Below are the formation energy, maximum zone-centre phonon frequency without LO shift and elastic constant C11 for 11 crystals of space group P3m1. I computed every value with optB88-vdW in CP2K.

| crystal | formation energy (eV/atom) | max. phonon at Γ, no LO shift (cm⁻¹) | C11 (GPa) |
|---|---|---|---|
| ZnPbTe2 | -0.389 | 189 | 48.5 |
| ZnPbSe2 | -0.515 | 208 | 56.8 |
| AlGaBi2 | -0.002 | 272 | 66.9 |
| NbWTe2Se2 | -0.414 | 277 | 128.3 |
| SnSeS | -0.372 | 287 | 102.6 |
| Ti3Se5S | -1.271 | 343 | 115.4 |
| NbWSe2S2 | -0.936 | 390 | 180.6 |
| BaTiS3 | -1.596 | 397 | 76.5 |
| ScInN2 | -0.946 | 556 | 211.7 |
| ZrHfCN | -1.468 | 695 | 471.1 |
| HgSiBiN | 0.458 | 779 | 83.2 |

ZrHfCN has the highest elastic constant C11 in the table (471.1 GPa), and ZnPbTe2 has the lowest elastic constant C11 (48.5 GPa). On the whole the maximum zone-centre phonon frequency without LO shift goes up with the elastic constant C11, with some exceptions.

One exception is NbWTe2Se2: its elastic constant C11 is higher than that of BaTiS3 (128.3 GPa against 76.5 GPa), yet its maximum zone-centre phonon frequency without LO shift is lower (277 cm⁻¹ against 397 cm⁻¹). The 3 crystals that contain nitrogen have a mean elastic constant C11 of 255.3 GPa, the others one of 97.0 GPa.

I should keep in mind that some of these crystals are only hypothetical. The calculations say nothing about whether they can be made.